## Log entry: defect formation energy and density of states near the Fermi level of point defects in crystals that contain aluminium

The table below lists defect formation energy and density of states near the Fermi level for 12 point defects in crystals that contain aluminium, all calculated with PBEsol in VASP.

| crystal | crystal structure | defect | defect formation energy (eV) | DOS within 0.4 eV of the Fermi level (states/eV per atom) |
|---|---|---|---|---|
| Ti2NbAl9 | C2/m | Nb-on-Ti antisite, cell of 36 atoms | -0.07 | 0.328 |
| Ti2Al9W | P4/mmm | W-on-Al antisite (site 3 of 4), cell of 24 atoms | 0.34 | 0.594 |
| Al5Cu4Ag | Cm | Ag-on-Cu antisite (next to 2 Ag, 7 Al and 3 Cu), cell of 30 atoms | 0.47 | 0.201 |
| AlPtMo6 | Pm-3 | Pt-on-Al antisite, cell of 32 atoms | 0.67 | 0.739 |
| Ti2AlCu | P4/mmm | Ti-on-Cu antisite, cell of 32 atoms | 0.93 | 0.999 |
| TiAlCo2 | P4/mmm | Co-on-Ti antisite, cell of 32 atoms | 1.36 | 0.761 |
| TaNbAl6 | Cmmm | Ta-on-Al antisite (site 2 of 3), cell of 32 atoms | 1.70 | 0.269 |
| Al3Cu2Ir | Cmmm | Ir vacancy, cell of 23 atoms | 1.71 | 0.243 |
| Al4Ni3Pt | P4/mmm | Al vacancy (13-fold site), cell of 31 atoms | 2.00 | 0.438 |
| TiAl6W | Cmmm | Ti vacancy, cell of 31 atoms | 2.28 | 0.325 |
| MnAl2Mo3 | P4mm | Mn vacancy, cell of 23 atoms | 2.28 | 0.774 |
| Zr2HfAlC4 | Pmmm | Al-on-Hf antisite, cell of 32 atoms | 3.87 | 0.411 |

The defect formation energy runs from -0.07 eV for the Nb-on-Ti antisite in Ti2NbAl9 up to 3.87 eV for the Al-on-Hf antisite in Zr2HfAlC4. We see no clear connection between defect formation energy and density of states near the Fermi level for these crystals.

For the record: neutral defects only, and the energies assume atoms are exchanged with the pure elements.